Calculations with PBEsol in VASP supply the mean nearest-neighbour distance and minimum direct gap of 6 crystals that contain indium, and the table collects the results. Mean atomic mass is included for comparison, but it comes from the formula and not from the calculations.

| crystal | structure | mean nearest-neighbour distance (Å) | minimum direct gap (eV) | mean atomic mass (u) |
|---|---|---|---|---|
| AlInO3 | Cm | 1.90 | 2.10 | 37.96 |
| YInN2 | Cm | 2.34 | 1.33 | 57.94 |
| Al2InN3 | P6_3mc | 1.92 | 1.26 | 35.13 |
| Ba5In4Te4S7 | Imm2 | 2.70 | 1.21 | 94.04 |
| ScGaIn2P4 | P3m1 | 2.47 | 0.88 | 58.53 |
| Al2InSbAs2 | P3m1 | 2.51 | 0.28 | 73.40 |

The two ends of the table in mean nearest-neighbour distance are Ba5In4Te4S7, with 2.70 Å, and AlInO3, with 1.90 Å, the former having the largest mean nearest-neighbour distance and the latter the smallest mean nearest-neighbour distance. On the whole, the mean nearest-neighbour distance and the mean atomic mass rise together: where the mean nearest-neighbour distance is larger, the mean atomic mass is mostly higher too, with some exceptions. Al2InN3 and AlInO3 run against this tendency. Al2InN3 has the larger mean nearest-neighbour distance (1.92 Å against 1.90 Å), while its mean atomic mass of 35.13 u is lower than the 37.96 u of AlInO3.